### Table of crystals of space group I4/m that contain oxygen with band gaps

We calculate band gaps for 8 crystals of space group I4/m that contain oxygen with r2SCAN, running VASP 6.6.1, and list the results below. We take structures that were relaxed beforehand with PBE, not with the method of these calculations. Mean atomic mass needs no calculation. The formula fixes it.

| crystal | mean atomic mass (u) | band gap (eV) |
|---|---|---|
| Na4PtO4 | 39.00 | 0.0 |
| HfCd2SnO6 | 61.80 | 1.6 |
| Mg2HfSnO6 | 44.18 | 2.8 |
| HfSnPb2O6 | 80.76 | 2.8 |
| Sr2TiSnO6 | 43.78 | 3.3 |
| Ca2LaTaO6 | 49.60 | 4.0 |
| Sr2HfSnO6 | 56.84 | 4.6 |
| Ca2HfSnO6 | 47.34 | 4.7 |

Among these crystals, Ca2HfSnO6 shows the largest band gap (4.7 eV), while Na4PtO4 shows the smallest (0.0 eV). The band gap does not follow the mean atomic mass in any clear way here.